Computed maximum zone-centre phonon frequency without LO shift, mean nearest-neighbour distance, band gap and density of states near the Fermi level of selected crystals that contain sulfur

The maximum zone-centre phonon frequency without LO shift, mean nearest-neighbour distance, band gap and density of states near the Fermi level given here for 13 crystals that contain sulfur are calculated values (PBEsol, SIESTA).

```
crystal	structure	max. phonon at Γ, no LO shift (cm⁻¹)	mean nearest-neighbour distance (Å)	band gap (eV)	DOS within 0.2 eV of the Fermi level (states/eV per atom)
W2S3O3	Cmmm	731.1	2.0641	0.0	0.294
Ta2S5	Cmmm	426.9	2.3659	0.0	0.542
CuPbSO	Pmmm	410.6	2.2994	0.0	0.393
TiS2	P4_2/mnm	406.1	2.3553	0.0	0.153
TaSnS2	P6_3/mmc	398.8	2.5478	0.0	0.288
In3CuTe2S3	P-62m	371.3	2.4413	0.0	0.308
NaNiS2	C2/c	353.1	2.3535	0.0	0.633
HfS	WC type	324.6	2.5836	0.0	0.077
GaCuS2	P4/mmm	324.3	2.4673	0.0	0.369
Ba2PbBiS6	C2/m	276.6	2.7656	0.0	0.560
ZrS2	fluorite	270.1	2.6803	0.0	0.225
GaInS2	P4/mmm	255.2	2.7113	0.0	0.370
CdHgTeS	P4/mmm	191.6	2.8501	0.0	0.273
```

In general, the mean nearest-neighbour distance is smaller where the maximum zone-centre phonon frequency without LO shift is higher. An exception is Ta2S5: its maximum zone-centre phonon frequency without LO shift is higher than that of NaNiS2 (426.9 cm⁻¹ against 353.1 cm⁻¹), yet its mean nearest-neighbour distance is larger (2.3659 Å against 2.3535 Å). The maximum zone-centre phonon frequency without LO shift ranges from 191.6 cm⁻¹ for CdHgTeS to 731.1 cm⁻¹ for W2S3O3. Calculations of this kind do not establish whether all of these crystals can be synthesized. Some of them exist only as computed structures.